**Point defects in crystals that contain potassium and their change in volume per atom, gap between filled and empty levels and maximum atomic spin moment**

The table below lists the change in volume per atom, gap between filled and empty levels and maximum atomic spin moment of 10 point defects in crystals that contain potassium. All values were calculated with r2SCAN in the unnamed code.

| crystal | crystal structure | defect | change in volume (%) | gap between filled and empty levels (eV) | max. spin moment of an atom (μB) |
|---|---|---|---|---|---|
| KTaO3 | cubic perovskite | 8.33% N | 1.201 | 0.0 | 0.60 |
| K2PdCl4 | P4/mmm | Sr-doped, cell of 28 atoms | −2.299 | 0.0 | 0.17 |
| K2TaSbO6 | P4/mmm | 16.7% N | 2.673 | 0.0 | 0.65 |
| KNa2AsO4 | I-42m | Sn-doped, cell of 32 atoms | 3.348 | 0.0 | 0.20 |
| KNaMg2F6 | P4/mmm | 8.33% O | 1.137 | 0.0 | 0.79 |
| K2CO3 | C2/c | 8.33% B | 0.398 | 0.4 | 0.22 |
| KAuS | Cmcm | Bi-doped, cell of 24 atoms | 4.064 | 0.6 | 0.20 |
| K2GeAs2 | Ibam | Sn-doped, cell of 30 atoms | 2.144 | 0.7 | 0.18 |
| K2SeS2 | Cmc2_1 | P-doped, cell of 30 atoms | 0.267 | 1.0 | 0.21 |
| K2PtCl4 | P4/mmm | Sb-doped, cell of 28 atoms | 2.032 | 1.2 | 0.29 |

Ordering the crystals by maximum atomic spin moment did not bring their gap between filled and empty levels into any evident pattern.